I calculated the density of states near the Fermi level, net spin moment per atom and degree of spin polarisation near the Fermi level of 9 crystals of three elements with RPBE, using SIESTA, and put the results in the table below. The mean atomic mass isn't a calculated result. It follows directly from the formula.

| crystal | DOS within 0.2 eV of the Fermi level (states/eV per atom) | net moment per atom (μB) | degree of spin polarisation (%) | mean atomic mass (u) |
|---|---|---|---|---|
| VCrO4 (Cmmm) | 0.366 | 0.500 | 100 | 28 |
| CaRuO3 (cubic perovskite) | 0.400 | 0.400 | 12 | 38 |
| TaCrO4 (Cmmm) | 0.062 | 0.500 | 100 | 49 |
| TiAl2Ag (Heusler) | 0.824 | 0.237 | 45 | 52 |
| Fe2BSb (P2_1) | 0.562 | 0.989 | 44 | 61 |
| NiAg2O2 (R-3m) | 0.494 | 0.147 | 72 | 61 |
| Co4AgRh (P-6) | 0.866 | 1.339 | 68 | 74 |
| InCoNi (P6_3/mmc) | 1.361 | 0.481 | 60 | 77 |
| BaCo2As2 (I4/mmm) | 0.689 | 0.241 | 30 | 81 |

Crystals with a higher mean atomic mass mostly have a higher density of states near the Fermi level as well, though not in every case. I'd point to BaCo2As2 and Co4AgRh as one exception. The mean atomic mass is 81 u for BaCo2As2 and 74 u for Co4AgRh, while the density of states near the Fermi level is 0.689 states/eV per atom for BaCo2As2 and 0.866 states/eV per atom for Co4AgRh, so the density of states near the Fermi level of BaCo2As2 is lower despite its higher mean atomic mass. I get the highest density of states near the Fermi level for InCoNi, 1.361 states/eV per atom, and the lowest density of states near the Fermi level for TaCrO4, 0.062 states/eV per atom.